Degree of spin polarisation near the Fermi level, density, density of states near the Fermi level and maximum atomic spin moment of crystals of space group P4/mmm that contain copper

We calculated the degree of spin polarisation near the Fermi level, density, density of states near the Fermi level and maximum atomic spin moment of 6 crystals of space group P4/mmm that contain copper with PBEsol. The calculations were run in GPAW. The results are in the table.

| crystal | degree of spin polarisation (%) | density (g/cm³) | DOS within 0.2 eV of the Fermi level (states/eV per atom) | max. spin moment of an atom (μB) |
|---|---|---|---|---|
| ScTiCu2 | 23 | 5.967 | 1.10 | 0.3 |
| La2VCuO6 | 53 | 6.985 | 0.36 | 0.6 |
| Co7Cu | 73 | 9.312 | 1.11 | 1.7 |
| FeCo2Cu | 50 | 9.009 | 0.72 | 2.6 |
| FeCuPt2 | 60 | 15.639 | 0.76 | 3.1 |
| BaMnCu2 | 32 | 6.971 | 0.66 | 3.6 |

In most cases, a higher density goes with a higher degree of spin polarisation near the Fermi level. There may be exceptions. An exception is FeCo2Cu. Its density is higher than that of La2VCuO6, at 9.009 g/cm³ against 6.985 g/cm³. Its degree of spin polarisation near the Fermi level is lower, though, at 50 % against 53 %.